We calculated the elastic constant C11, mean nearest-neighbour distance and elastic constant C13 of 12 crystals that contain iron with rigid-ion Morse. The runs were done in LAMMPS. The table below collects the results.

| crystal | C11 (GPa) | mean nearest-neighbour distance (Å) | C13 (GPa) |
|---|---|---|---|
| BaFe2SnO6 (P4/mmm) | 208.0 | 2.085 | 95.49 |
| BaZrFe2O6 (P4/mmm) | 221.3 | 2.070 | 97.96 |
| CaMgFe4O8 (R3m) | 269.0 | 1.963 | 123.33 |
| BaTiFe2O6 (R3) | 277.2 | 1.990 | 85.12 |
| CaZnFe4O8 (R3m) | 278.2 | 1.957 | 130.17 |
| BaFe2SnO6 (R3) | 279.1 | 2.039 | 80.88 |
| BaZrFe2O6 (R3) | 286.0 | 2.049 | 78.69 |
| Zr2FeCuO6 (R3) | 291.2 | 2.011 | 86.38 |
| SrTiFe2O6 (R3) | 295.3 | 1.971 | 99.47 |
| ScFeO3 (R32) | 360.6 | 2.013 | 156.35 |
| Cr3FeO6 (R3) | 390.9 | 1.933 | 163.93 |
| AlFeO3 (R32) | 437.0 | 1.864 | 157.64 |

A higher elastic constant C13 usually goes with a smaller mean nearest-neighbour distance in this set. The trend does not hold for BaFe2SnO6 (P4/mmm) and BaFe2SnO6 (R3). BaFe2SnO6 (P4/mmm) has an elastic constant C13 of 95.49 GPa, which is higher than the 80.88 GPa of BaFe2SnO6 (R3). Its mean nearest-neighbour distance of 2.085 Å is still larger than the 2.039 Å of BaFe2SnO6 (R3).

BaZrFe2O6 (P4/mmm) and BaTiFe2O6 form one more exception. The higher elastic constant C13 belongs to BaZrFe2O6 (P4/mmm) (97.96 GPa, compared with 85.12 GPa for BaTiFe2O6). The mean nearest-neighbour distance of BaZrFe2O6 (P4/mmm), at 2.070 Å, is larger than the 1.990 Å found for BaTiFe2O6. At 2.085 Å, BaFe2SnO6 (P4/mmm) shows the largest mean nearest-neighbour distance of the set. AlFeO3 shows the smallest, with 1.864 Å.